Worked example: basal-plane lattice thermal conductivity at 300 K and formation energy of crystals of three elements

We look at 15 crystals of three elements. The table gives their basal-plane lattice thermal conductivity at 300 K and formation energy. The values were calculated in UPET with PET-OMAD-S.

<table>
<tr><th>crystal</th><th>structure</th><th>basal-plane lattice thermal conductivity at 300 K (W/(m K))</th><th>formation energy (eV/atom)</th></tr>
<tr><td>AlGa4N5</td><td>I-4m2</td><td>113.27</td><td>-0.779</td></tr>
<tr><td>AlGa4P5</td><td>I-4m2</td><td>48.52</td><td>-0.434</td></tr>
<tr><td>AlGa2P3</td><td>I-4m2</td><td>46.12</td><td>-0.456</td></tr>
<tr><td>MgZnS2</td><td>I-42d</td><td>12.97</td><td>-1.115</td></tr>
<tr><td>CdZnS2</td><td>I-42d</td><td>12.42</td><td>-0.726</td></tr>
<tr><td>MgCd2S3</td><td>I-4m2</td><td>9.39</td><td>-0.895</td></tr>
<tr><td>Ga3In2Sb5</td><td>R3m</td><td>8.85</td><td>-0.086</td></tr>
<tr><td>In5Sb4As</td><td>R3m</td><td>8.75</td><td>-0.086</td></tr>
<tr><td>Ca2ZnN2</td><td>I4/mmm</td><td>8.57</td><td>-0.816</td></tr>
<tr><td>MgCdS2</td><td>I-42d</td><td>7.39</td><td>-1.027</td></tr>
<tr><td>InCuSe2</td><td>P-4m2</td><td>6.55</td><td>-0.401</td></tr>
<tr><td>Cu3SbS4</td><td>I-42m</td><td>6.31</td><td>-0.264</td></tr>
<tr><td>Cd2TeS</td><td>R3m</td><td>4.40</td><td>-0.458</td></tr>
<tr><td>SrMg2Bi2</td><td>P-3m1</td><td>3.49</td><td>-0.619</td></tr>
<tr><td>Ba2PCl</td><td>R-3m</td><td>1.97</td><td>-1.675</td></tr>
</table>

There is no clear connection between the basal-plane lattice thermal conductivity at 300 K and the formation energy in these data. Split the table in two. The 3 crystals that contain aluminium have a mean basal-plane lattice thermal conductivity at 300 K of 69.30 W/(m K). The rest have 7.59 W/(m K).